In this round I calculated band gap and effective electron mass for 6 crystals of space group Pm-3m using FLEUR MaX-R8.1 with PBE, and I list the values here. The starting point was a set of structures relaxed earlier with PBEsol. The mean atomic mass in the table is not a calculated result. It follows directly from the formula of each crystal.

```json
[
  {"crystal": "Ba4Se3O", "band gap (eV)": 1.4, "electron mass (mₑ)": 0.42, "mean atomic mass (u)": 100.28},
  {"crystal": "Ba4SeO3", "band gap (eV)": 1.9, "electron mass (mₑ)": 0.47, "mean atomic mass (u)": 84.54},
  {"crystal": "CdPb3F8", "band gap (eV)": 4.2, "electron mass (mₑ)": 1.58, "mean atomic mass (u)": 73.83},
  {"crystal": "Cs3KCl4", "band gap (eV)": 4.8, "electron mass (mₑ)": 0.44, "mean atomic mass (u)": 72.45},
  {"crystal": "Cd3PbF8", "band gap (eV)": 2.8, "electron mass (mₑ)": 1.97, "mean atomic mass (u)": 58.03},
  {"crystal": "Li4I3Cl", "band gap (eV)": 4.3, "electron mass (mₑ)": 0.38, "mean atomic mass (u)": 55.49}
]
```

Among these results, Ba4Se3O has the smallest band gap (1.4 eV) and Cs3KCl4 the largest band gap (4.8 eV). On the whole, a smaller band gap is mostly found in the crystals whose mean atomic mass is higher. The trend fails for CdPb3F8 and Cd3PbF8. CdPb3F8 leads in mean atomic mass, 73.83 u to 58.03 u, and yet its band gap of 4.2 eV is larger than the 2.8 eV of Cd3PbF8.